Table of Young's modulus and minimum optical phonon frequency for crystals of space group Pmc2_1

This table contains 6 crystals of space group Pmc2_1. Their Young's modulus and minimum optical phonon frequency were not taken from experiment but calculated with PBE in GPAW. The mean atomic mass is not a calculated result but follows directly from the chemical formula.

| crystal | Young's modulus (GPa) | mean atomic mass (u) | min. optical phonon at Γ (cm⁻¹) |
|---|---|---|---|
| Al2PN | 167 | 24.7 | 135.08 |
| CdZnS2 | 63 | 60.5 | 46.45 |
| MgZnSe2 | 52 | 61.9 | 49.70 |
| ZnCdTe2 | 45 | 108.2 | 31.03 |
| Cu2IBr | 35 | 83.5 | 32.61 |
| Cu2ICl | 34 | 72.4 | 29.33 |

A tendency is seen for the Young's modulus to be higher where the minimum optical phonon frequency is higher. Against this tendency, the Young's modulus of MgZnSe2 (52 GPa) is lower than that of CdZnS2 (63 GPa), even though the minimum optical phonon frequency of MgZnSe2 (49.70 cm⁻¹) is higher than that of CdZnS2 (46.45 cm⁻¹).